### Computed phonon-limited resistivity at 300 K, electron–phonon coupling constant and elastic constant C33 of crystals that contain zinc

For 6 crystals that contain zinc, the phonon-limited resistivity at 300 K, electron–phonon coupling constant and elastic constant C33 given here come from PBEsol calculations run in the unnamed code.

```
crystal            resistivity from phonons at 300 K (μΩ cm)  electron–phonon coupling λ  C33 (GPa)
Y3Zn2Ag (P4/mmm)                                       61.01                         0.5      100.7
Y3Zn2Au (P4/mmm)                                       60.90                         0.6      106.7
LaZnSi (P6_3/mmc)                                      49.73                         0.5      122.1
NaZnGe (P4/nmm)                                        19.19                         0.4       51.6
ZnPd (P4/mmm)                                           3.77                         0.2      188.7
ZnPt (P4/mmm)                                           3.12                         0.2      241.0
```

The elastic constant C33 tends to run against the phonon-limited resistivity at 300 K: a higher phonon-limited resistivity at 300 K usually comes with a lower elastic constant C33. The tendency does not hold for Y3Zn2Au and NaZnGe. With a higher phonon-limited resistivity at 300 K (60.90 μΩ cm against 19.19 μΩ cm), Y3Zn2Au still has a higher elastic constant C33 (106.7 GPa against 51.6 GPa). Among these crystals, the highest elastic constant C33 belongs to ZnPt and the lowest elastic constant C33 to NaZnGe.